### Young's modulus and volume per atom across a set of crystals of three elements

Below are Young's modulus and volume per atom for 10 crystals of three elements. Every value is a calculated result. The calculations used PET-OMAD-S+D3(BJ) and were run in UPET 0.3.1.

| crystal | structure | Young's modulus (GPa) | volume per atom (Å³) |
|---|---|---|---|
| Ru4Si3Ge | R3 | 253.78 | 12.8 |
| LaOF | P4/nmm | 170.83 | 16.4 |
| MgCdCl4 | C2/m | 34.19 | 22.2 |
| Si5PbC6 | Cm | 322.60 | 11.3 |
| Mg2ZnCl6 | C2/m | 35.41 | 20.6 |
| LaOF | half-Heusler | 387.77 | 15.8 |
| Al4AsP3 | P-43m | 103.39 | 20.5 |
| BaSeS | Cc | 23.19 | 28.8 |
| YSc4N5 | Immm | 381.46 | 11.5 |
| Zn4CdS5 | R3m | 76.25 | 19.7 |

- Sorting by Young's modulus gives a rough picture of the volume per atom. Crystals with a higher Young's modulus mostly have a smaller volume per atom.
- The tendency does not hold for every pair. For LaOF (half-Heusler), the Young's modulus is higher than for Si5PbC6 (387.77 GPa and 322.60 GPa), but the volume per atom is larger (15.8 Å³ and 11.3 Å³).
- The Young's modulus ranges from 23.19 GPa for BaSeS to 387.77 GPa for LaOF (half-Heusler).